The table below lists the density of states near the Fermi level and work function of 6 films with (110) faces, calculated with PBEsol in GPAW with local orbitals. Structural relaxation preceded these calculations and was performed with r2SCAN.

```
crystal        crystal structure    film  DOS within 0.2 eV of the Fermi level (states/eV per atom)  work function (eV)
ScS(110)               rock salt   9.1 Å                                                        0.7               3.098
MnPt(110)                 P4/mmm  10.1 Å                                                        0.6               4.748
TiAu4(110)                  I4/m  13.7 Å                                                        0.6               4.927
GaSnTe2(110)              P4/mmm   9.1 Å                                                        0.4               4.738
TaO2(110)               I4_1/amd   4.3 Å                                                        0.4               3.362
LiMgPdSn(110)              F-43m   9.1 Å                                                        0.3               3.628
```

Among these crystals, ScS(110) has the highest density of states near the Fermi level, at 0.7 states/eV per atom, and LiMgPdSn(110) the lowest, at 0.3 states/eV per atom. The density of states near the Fermi level and the work function show no clear relation in this table.